## Calculated density of states near the Fermi level and work function for films with (11-20) faces

The table below lists the density of states near the Fermi level and work function of 18 films with (11-20) faces, all calculated with r2SCAN in VASP 6.6.1. Keep in mind that the geometries come from a PBE relaxation carried out beforehand.

| crystal | crystal structure | film | DOS within 0.2 eV of the Fermi level (states/eV per atom) | work function (eV) |
|---|---|---|---|---|
| Li2F(11-20) | CdI2 type | 5.8 Å | 0.142 | 2.5 |
| TiNbN2(11-20) | P3m1 | 6.4 Å | 0.533 | 3.4 |
| Hf2Ti2CN3(11-20) | R-3m | 6.3 Å | 0.450 | 3.5 |
| CaGa2(11-20) | P6/mmm | 4.3 Å | 0.750 | 3.5 |
| BaPtSb(11-20) | P-6m2 | 11.5 Å | 0.630 | 3.6 |
| NbN(11-20) | WC type | 4.4 Å | 0.754 | 3.8 |
| TaAl(11-20) | WC type | 7.3 Å | 0.565 | 3.9 |
| Ti4C3N(11-20) | R-3m | 4.6 Å | 0.444 | 3.9 |
| Be(11-20) | hcp | 6.8 Å | 0.111 | 4.0 |
| LuAuGe(11-20) | P6_3mc | 4.4 Å | 0.300 | 4.2 |
| Al5Ni2(11-20) | R-3m | 7.1 Å | 0.515 | 4.3 |
| InAg(11-20) | WC type | 4.9 Å | 0.554 | 4.3 |
| Cu3AgPt(11-20) | R3m | 5.5 Å | 0.394 | 4.4 |
| Al4CuRu(11-20) | R-3m | 8.2 Å | 0.442 | 4.5 |
| NiTe2(11-20) | CdI2 type | 5.8 Å | 0.695 | 4.8 |
| GaCuTe2(11-20) | R-3m | 8.1 Å | 0.418 | 4.9 |
| AgAu2Pd(11-20) | P-6m2 | 4.3 Å | 0.623 | 5.0 |
| CoAuAs2(11-20) | P-3m1 | 5.8 Å | 0.785 | 5.0 |

Sorting the crystals by work function does not bring any order into the density of states near the Fermi level. Among the crystals that contain gold, 3 in number, the work function averages 4.7 eV. The other crystals average 4.0 eV.